The densities of crystals of space group P4/mmm

Calculations with RPBE in the unnamed plane-wave code provide the densities of 7 crystals of space group P4/mmm, which are set out in the table below. The column of mean atomic masses stands apart from the rest, as these values follow from the formula rather than from the calculations.

| crystal | density (g/cm³) | mean atomic mass (u) |
|---|---|---|
| Al2Cu | 3.89 | 39.17 |
| ZnNi | 8.25 | 62.04 |
| NaBi | 6.38 | 115.98 |
| MnPt | 13.34 | 125.01 |
| FePt | 14.49 | 125.46 |
| NiPt | 15.36 | 126.89 |
| TaSbSe | 8.37 | 127.23 |

The highest density in the table is found for NiPt, namely 15.36 g/cm³, and the lowest for Al2Cu, namely 3.89 g/cm³. The density and the mean atomic mass broadly move together in this set, so that crystals with a higher density mostly show a higher mean atomic mass as well. FePt runs against this tendency: its density of 14.49 g/cm³ is higher than that of TaSbSe (8.37 g/cm³), yet its mean atomic mass, 125.46 u, is lower than the 127.23 u found for TaSbSe. The volume per atom of TaSbSe, 25.2 Å³, exceeds that of FePt, 14.4 Å³, by enough to make TaSbSe the less dense crystal, even though its atoms are heavier on average.